**Elemental crystals compared by minimum direct gap, maximum zone-centre phonon frequency without LO shift and volume per atom**

Calculations with LDA in CP2K 2026.2 provided the minimum direct gap, maximum zone-centre phonon frequency without LO shift and volume per atom of 9 elemental crystals, which are summarized in the table below.

```
crystal  structure  minimum direct gap (eV)  max. phonon at Γ, no LO shift (cm⁻¹)  volume per atom (Å³)
Se          P3_121                     0.30                                   200                23.085
Ge         diamond                     0.30                                   296                21.859
Si            Cmcm                     0.52                                   539                21.053
Si            C2/m                     0.45                                   543                20.316
Si         diamond                     2.62                                   520                19.568
B             R-3m                     1.78                                  1198                 6.975
C             Cmcm                     3.60                                  1370                 5.993
C          diamond                     5.64                                  1332                 5.518
C             Ia-3                     2.46                                  1354                 5.419
```

There is a general tendency for the volume per atom to be smaller in crystals whose minimum direct gap is larger. Not every pair follows the rule. For C (Cmcm) the minimum direct gap is 3.60 eV and for C (Ia-3) it is 2.46 eV, yet the volume per atom of C (Cmcm) (5.993 Å³) is larger than that of C (Ia-3) (5.419 Å³). The densities here are likely slightly too high, because LDA usually gives volumes slightly smaller than measured.